Table of volume per atom and density for crystals that contain iodine

UPET calculations with PET-MAD-S 1.6+D3(BJ) gave the volume per atom and density of the 8 crystals that contain iodine in the table.

```
crystal            volume per atom (Å³)  density (g/cm³)
CaPb3I8 (P-3m1)                    41.9             5.53
K2SnPbICl5 (Pmmm)                  36.8             3.20
CuAgI2 (P-4m2)                     30.3             5.83
AuI (P4_2/ncm)                     31.6             8.51
CuI (P4/nmm)                       25.9             6.11
CuI (zinc blende)                  26.6             5.95
BaI2 (P-62m)                       41.3             5.24
CdGeI4 (Pm)                        35.6             5.38
```

The largest volume per atom belongs to CaPb3I8, at 41.9 Å³, and the smallest volume per atom to CuI (P4/nmm), at 25.9 Å³. On the whole, the density is lower for crystals whose volume per atom is larger. The tendency fails for CaPb3I8 compared with K2SnPbICl5. Its volume per atom is larger (41.9 Å³ against 36.8 Å³), but its density is higher (5.53 g/cm³ against 3.20 g/cm³). Heavier atoms make CaPb3I8 denser than K2SnPbICl5 even though CaPb3I8 has more volume per atom. The mean atomic masses are 139.74 u and 70.83 u. Crystals that contain copper (3 in the table) average 27.6 Å³ in volume per atom, while the others average 37.4 Å³.